Listed are 6 crystals of space group I-42m that contain selenium and their mean nearest-neighbour distance and density. The calculations used SG4 and were carried out in VASP. The mean atomic mass is not a calculated result. It follows from the chemical formula.

\begin{tabular}{lrrr}
\hline
crystal & mean nearest-neighbour distance (Å) & mean atomic mass (u) & density (g/cm³) \\
\hline
ZrZnCu2Se4 & 2.42 & 75 & 5.5 \\
ZrZnAg2Se4 & 2.50 & 86 & 5.6 \\
ZnCu2GeSe4 & 2.39 & 73 & 5.6 \\
Cu2ZnSnSe4 & 2.42 & 78 & 5.7 \\
Ag2HgSnSe4 & 2.59 & 106 & 6.5 \\
Cu2HgSnSe4 & 2.45 & 95 & 6.6 \\
\hline
\end{tabular}

At one end of the mean nearest-neighbour distance column stands Ag2HgSnSe4 with 2.59 Å. At the other end stands ZnCu2GeSe4 with 2.39 Å. Crystals with a higher mean atomic mass tend to have a larger mean nearest-neighbour distance as well. Compare Cu2HgSnSe4 with ZrZnAg2Se4. With 95 u against 86 u, Cu2HgSnSe4 has the higher mean atomic mass. Its mean nearest-neighbour distance, however, is smaller, at 2.45 Å against 2.50 Å.